### The maximum gap near the Fermi level and substitution energy of gallium-doped crystals

The table lists the maximum gap near the Fermi level and substitution energy of 15 gallium-doped crystals, calculated with PBEsol in Quantum ESPRESSO.

| crystal | crystal structure | defect | max. gap near the Fermi level (eV) | substitution energy (eV) |
|---|---|---|---|---|
| YScInN3 | P3m1 | Ga-doped, cell of 24 atoms | 1.002 | -0.175 |
| MgZnO2 | P3m1 | Ga-doped, +3% biaxial strain in the (0001) plane, cell of 36 atoms | 1.627 | -0.059 |
| Si5Ge3 | R3m | Ga-doped, cell of 32 atoms | 0.255 | 0.394 |
| Si2Ge | P-3m1 | Ga-doped, +1% biaxial strain in the (0001) plane, cell of 24 atoms | 0.353 | 0.472 |
| Si9Ge | R3m | Ga-doped, cell of 40 atoms | 0.291 | 0.648 |
| SnSe2 | – | Ga-doped, sheet, cell of 36 atoms | 0.627 | 0.755 |
| Si3Ge3N8 | Cc | Ga-doped, cell of 28 atoms | 3.209 | 0.969 |
| Si2SnO6 | C2 | Ga-doped, cell of 36 atoms | 3.314 | 1.209 |
| PbSO3 | P2_1/m | Ga-doped, cell of 30 atoms | 1.656 | 1.717 |
| InAlN2 | I-42d | Ga-doped, cell of 40 atoms | 1.295 | 1.796 |
| Si5SnC6 | Pm | Ga-doped, cell of 24 atoms | 1.049 | 2.278 |
| Mg3MoN4 | Pmn2_1 | Ga-doped, cell of 32 atoms | 2.850 | 2.315 |
| SiC | wurtzite | Ga-doped, −0.75% biaxial strain in the (0001) plane, cell of 36 atoms | 1.943 | 2.594 |
| Al2O3 | R-3c | Ga-doped, cell of 40 atoms | 5.639 | 3.046 |
| Si3GeO8 | Pmmm | Ga-doped, cell of 48 atoms | 3.757 | 4.333 |

In most pairs of crystals, the one whose substitution energy is higher also has the larger maximum gap near the Fermi level. Ga-doped SnSe2 has a higher substitution energy than Ga-doped MgZnO2 (0.755 eV against -0.059 eV), yet its maximum gap near the Fermi level is smaller, at 0.627 eV against 1.627 eV. The substitution energy ranges from -0.175 eV for Ga-doped YScInN3 to 4.333 eV for Ga-doped Si3GeO8.